**Maximum instantaneous d-shell moment and maximum lasting d-shell moment of crystals of three elements**

Here are 10 crystals of three elements with their maximum instantaneous d-shell moment and maximum lasting d-shell moment. The values were calculated with PBEsol+DMFT, using w2dynamics. The crystal structures themselves had been relaxed beforehand with a different method, r2SCAN. DMFT describes the paramagnet at 600 K.

\begin{tabular}{lrr}
\hline
crystal & max. instantaneous moment of a d shell (μB) & max. lasting moment of a d shell (μB) \\
\hline
MnBeSe2 (P-4m2) & 4.8 & 4.8 \\
Sr2FeO3 (Immm) & 3.9 & 3.8 \\
MnAlNi2 (Heusler) & 3.6 & 3.5 \\
Al2FeNi5 (I4/mmm) & 2.5 & 2.2 \\
ZrV3N4 (Pm-3m) & 1.9 & 0.9 \\
SrNi3O4 (P4/mmm) & 1.9 & 1.8 \\
BaNi4O8 (R-3m) & 1.8 & 1.7 \\
NbMoAs4 (P2/m) & 1.8 & 0.1 \\
Ta2NbN3 (Amm2) & 1.6 & 0.0 \\
BaNiIr2 (R3m) & 1.0 & 0.2 \\
\hline
\end{tabular}

On the whole, the maximum instantaneous d-shell moment goes up with the maximum lasting d-shell moment: where the maximum lasting d-shell moment is larger, the maximum instantaneous d-shell moment is mostly larger too. Compare BaNi4O8 with ZrV3N4: the maximum lasting d-shell moment is 1.7 μB for BaNi4O8 and 0.9 μB for ZrV3N4, so BaNi4O8 has the larger maximum lasting d-shell moment. Even so, its maximum instantaneous d-shell moment of 1.8 μB is smaller than the 1.9 μB of ZrV3N4. The maximum lasting d-shell moment ranges from 0.0 μB for Ta2NbN3 up to 4.8 μB for MnBeSe2.